Distance to the site's neighbours and change in volume per atom of point defects in crystals that contain carbon

This table gives 14 point defects in crystals that contain carbon and their distance to the site's neighbours and change in volume per atom. All values come from PET-OMAD-S calculations run in UPET.

| crystal | crystal structure | defect | mean distance to neighbours (Å) | change in volume (%) |
|---|---|---|---|---|
| SiGe2C | Cm | 12.5% Ga | 2.22 | -1.0 |
| Nb2GaC | P6_3/mmc | Zn-doped, cell of 32 atoms | 2.97 | 0.0 |
| Si4Ge2C | Cm | 8.33% Ga | 2.35 | 0.0 |
| WMoC2 | P-3m1 | O-doped, cell of 36 atoms | 2.26 | 0.1 |
| Ta4NbC5 | R-3m | 8.33% Hf | 2.26 | 0.6 |
| Si2Ge2SnC | Cm | 16.7% Bi | 2.35 | 1.0 |
| VWCN | R3m | 25% O | 2.26 | 1.2 |
| Si2GeC | P3m1 | B-doped, cell of 32 atoms | 2.03 | 1.3 |
| WC | WC type | Se-doped, −3% biaxial strain in the (0001) plane, cell of 36 atoms | 2.32 | 1.9 |
| SiGe3C4 | Cm | 25% Sb | 2.09 | 2.8 |
| TaWCN | Pmm2 | 12.5% Si | 2.35 | 3.1 |
| TiMoC2 | R-3m | Pb-doped, cell of 28 atoms | 2.30 | 3.4 |
| Si5C | C2/m | As-doped, cell of 36 atoms | 2.09 | 4.4 |
| Si4C | I-4m2 | 12.5% Sb | 2.53 | 6.5 |

No clear link between the distance to the site's neighbours and the change in volume per atom appears in these data. Of the crystals in the table, Si4C with 12.5% Sb has the largest change in volume per atom, at 6.5 %. SiGe2C with 12.5% Ga has the smallest, at -1.0 %.